Each row of the table is one of 21 crystals that contain aluminium, with its volume per atom, density and formation energy as obtained from AM05 calculations in SIESTA.

| crystal | volume per atom (Å³) | density (g/cm³) | formation energy (eV/atom) |
|---|---|---|---|
| AlN (NiAs type) | 8.5 | 4.0 | −1.25 |
| AlGa3O6 (R3) | 9.5 | 5.8 | −2.15 |
| Al2SnPbO6 (P4/mmm) | 10.5 | 7.5 | −1.99 |
| Sc2AlInN4 (I-4m2) | 11.0 | 5.4 | −1.29 |
| YScAlN3 (P3m1) | 11.3 | 5.0 | −1.75 |
| Al2CoNi (Heusler) | 11.6 | 6.2 | −0.62 |
| TiAlNiRu (P4mm) | 13.2 | 7.4 | −0.65 |
| ScAlGaIn3N6 (Cm) | 13.9 | 5.7 | −0.63 |
| Al2Ga3As2N3 (R3m) | 15.4 | 4.9 | −0.35 |
| TiAl3 (I4/mmm) | 15.5 | 3.4 | −0.41 |
| ZrAlCu (Imma) | 15.9 | 6.3 | −0.41 |
| ZrAlAg (Imma) | 17.9 | 7.0 | −0.32 |
| Y2AlNi2 (Immm) | 18.2 | 5.9 | −0.50 |
| AlCuS2 (R3m) | 18.5 | 3.5 | −0.64 |
| NbAl2 (fluorite) | 19.7 | 4.1 | 0.56 |
| TaAl2 (fluorite) | 19.7 | 6.6 | 0.68 |
| LaAl3Ag (I4mm) | 20.7 | 5.3 | −0.41 |
| Al4As3P (Pmm2) | 22.5 | 3.4 | −0.44 |
| Al2Ga5InSb2P6 (Pm) | 23.3 | 4.2 | −0.26 |
| Al3GaSb2As2 (Pm) | 26.4 | 4.3 | −0.22 |
| AlSb (zinc blende) | 29.7 | 4.2 | −0.11 |

As a general tendency, the formation energy and the volume per atom rise together: crystals whose formation energy is higher usually have a larger volume per atom. One exception is Al2Ga3As2N3 compared with AlCuS2: its formation energy is higher, −0.35 eV/atom against −0.64 eV/atom, but its volume per atom of 15.4 Å³ is smaller than the 18.5 Å³ of AlCuS2. Among the crystals, 3 contain scandium. Their mean formation energy is −1.22 eV/atom, compared with −0.53 eV/atom for the remaining ones.